# Calculated minimum optical phonon frequency and formation energy for crystals that contain tellurium

What follows is a table of minimum optical phonon frequency and formation energy for 10 crystals that contain tellurium, all of it calculated with PBE in VASP.

| crystal | structure | min. optical phonon at Γ (cm⁻¹) | formation energy (eV/atom) |
|---|---|---|---|
| Li8Te3O | Pm-3m | −140 | −1.083 |
| In2TeS | Fmmm | −39 | −0.334 |
| Au2Ge2Te5 | P-3m1 | −30 | −0.049 |
| Hg5Te3Se2 | R3m | 16 | −0.166 |
| Mg3Zn2CdTe6 | P3m1 | 20 | −0.652 |
| ZnCd3Te2Se2 | Cm | 31 | −0.528 |
| Cd2TeS | P3m1 | 33 | −0.497 |
| CuAg2TeS3Cl | Cm | 33 | −0.190 |
| ZrWTe8 | P422 | 52 | −0.274 |
| K8Te3Se | Pm-3m | 57 | −1.044 |

K8Te3Se has the highest minimum optical phonon frequency here (57 cm⁻¹), while Li8Te3O sits at the other end with −140 cm⁻¹. Here the formation energy and the minimum optical phonon frequency appear to go their own ways.

The negative numbers among these phonon frequencies stand for imaginary ones. Their presence means this form of the structure is not stable.